# Crystals of space group I-42d: density and mean nearest-neighbour distance

Below you'll find the density and mean nearest-neighbour distance of 14 crystals of space group I-42d. Everything was calculated in MACE 0.3.16 at the MACE-MPA-0 level. The mean atomic mass follows directly from the chemical formula, so no calculation was needed for it.

```
crystal  mean atomic mass (u)  density (g/cm³)  mean nearest-neighbour distance (Å)
Zn2SiO4                    32              4.5                               1.7527
MgCdS2                     50              3.4                               2.4927
NaS2                       29              2.0                               2.3512
LiInTe2                    94              4.7                               2.7710
GaCuTe2                    97              5.7                               2.6177
TiSi3O8                    22              1.9                               1.6357
Lu2GeTe                   138              6.4                               2.7927
HgCl2                      90              4.2                               2.5487
HfSi2N4                    42              6.6                               1.7945
BeSiAs2                    47              4.0                               2.2986
AlCuTe2                    86              5.1                               2.6231
CdGeBi2                   151              7.0                               2.8148
BeSiN2                     16              3.2                               1.7609
CuInS2                     61              4.6                               2.3796
```

- Of all the crystals listed, CdGeBi2 comes out with the largest mean nearest-neighbour distance, 2.8148 Å, while TiSi3O8 has the smallest, 1.6357 Å.
- There's a general trend here: the higher the mean atomic mass, the larger the mean nearest-neighbour distance, more or less.
- One exception is HfSi2N4 against NaS2: HfSi2N4 has the higher mean atomic mass (42 u versus 29 u), but its mean nearest-neighbour distance is smaller, 1.7945 Å versus 2.3512 Å.